I calculated the band gap and volume per atom of 15 crystals that contain cadmium with r2SCAN, using the unnamed code, and the values are collected below.

```
crystal             band gap (eV)  volume per atom (Å³)
CdAu2GeTe4 (I-42m)            0.0                  31.6
MgCd2TeO6 (Fm-3m)             0.6                  11.7
CdTe (P3_121)                 0.6                  31.4
Cd4SO3 (Pm-3m)                0.4                  14.9
CdCu2SiS4 (Ama2)              0.0                  20.0
CaCdGeSe3 (P-6)               0.0                  26.5
ZnCdSe2 (R3m)                 1.2                  25.7
BaCaCd4Sb4 (P2/m)             0.3                  30.9
CdH2 (fluorite)               0.0                  10.8
Cd2HgS3 (Cmc2_1)              1.0                  25.6
MgCdS2 (P3m1)                 2.5                  24.0
Mg2Cd2TeS3 (Pm)               1.7                  26.4
Mg2Cd3Sn3O8 (C2)              1.1                  14.8
Mg3Zn2CdTe6 (P31m)            1.8                  32.2
Ti2CdSi (Pmmm)                0.0                  16.4
```

The largest volume per atom I found is that of Mg3Zn2CdTe6 (32.2 Å³). The smallest volume per atom is that of CdH2 (10.8 Å³). The volume per atom and the band gap do not appear to be related in any clear way here. With a volume per atom of 31.6 Å³ for CdAu2GeTe4 and 32.2 Å³ for Mg3Zn2CdTe6, the two are close, yet the band gap differs clearly: 0.0 eV against 1.8 eV.